Calculations with PBE+U in VASP 6.6.1 supplied the volume per atom, formation energy and net spin moment per atom for the 12 crystals of four elements listed here. The column for mean atomic mass stands apart from the others, since it is obtained from the formula alone.

<table>
<tr><th>crystal</th><th>mean atomic mass (u)</th><th>volume per atom (Å³)</th><th>formation energy (eV/atom)</th><th>net moment per atom (μB)</th></tr>
<tr><td>EuGaIn4Au (Pnma)</td><td>125</td><td>25.3</td><td>-0.300</td><td>1.02</td></tr>
<tr><td>LiNiCu2F7 (C2/c)</td><td>30</td><td>12.3</td><td>-2.118</td><td>0.00</td></tr>
<tr><td>Ti2CdCoO6 (Pmc2_1)</td><td>36</td><td>10.8</td><td>-2.583</td><td>0.30</td></tr>
<tr><td>Mn3CrP4O16 (Pm)</td><td>25</td><td>11.9</td><td>-2.473</td><td>0.62</td></tr>
<tr><td>Gd6Ga8Rh7Sn8 (Fm-3m)</td><td>109</td><td>20.0</td><td>-0.592</td><td>1.51</td></tr>
<tr><td>Sr2VMnO6 (C2/m)</td><td>38</td><td>12.1</td><td>-2.726</td><td>0.00</td></tr>
<tr><td>Ba2MnWO6 (Fm-3m)</td><td>61</td><td>14.4</td><td>-2.787</td><td>0.00</td></tr>
<tr><td>Li2MnOF4 (Cmc2_1)</td><td>20</td><td>11.3</td><td>-2.691</td><td>0.38</td></tr>
<tr><td>Y2Mn3Ag2O10 (I4/mmm)</td><td>42</td><td>11.7</td><td>-2.074</td><td>0.53</td></tr>
<tr><td>SrGd2AlP3 (Cmce)</td><td>75</td><td>23.7</td><td>-1.032</td><td>2.10</td></tr>
<tr><td>Cs3Mg2NiF9 (P6_3/mmc)</td><td>45</td><td>15.9</td><td>-3.192</td><td>0.13</td></tr>
<tr><td>SrLiVO4 (Cmcm)</td><td>30</td><td>14.8</td><td>-2.778</td><td>0.00</td></tr>
</table>

Averaged over the 7 crystals that contain oxygen, the net spin moment per atom is 0.26 μB. For the remainder, the average is 0.95 μB. Crystals with a larger net spin moment per atom tend, on the whole, to have a higher formation energy as well. The trend fails for Li2MnOF4 against LiNiCu2F7: Li2MnOF4 leads in net spin moment per atom (0.38 μB against 0.00 μB), but its formation energy is lower (-2.691 eV/atom against -2.118 eV/atom).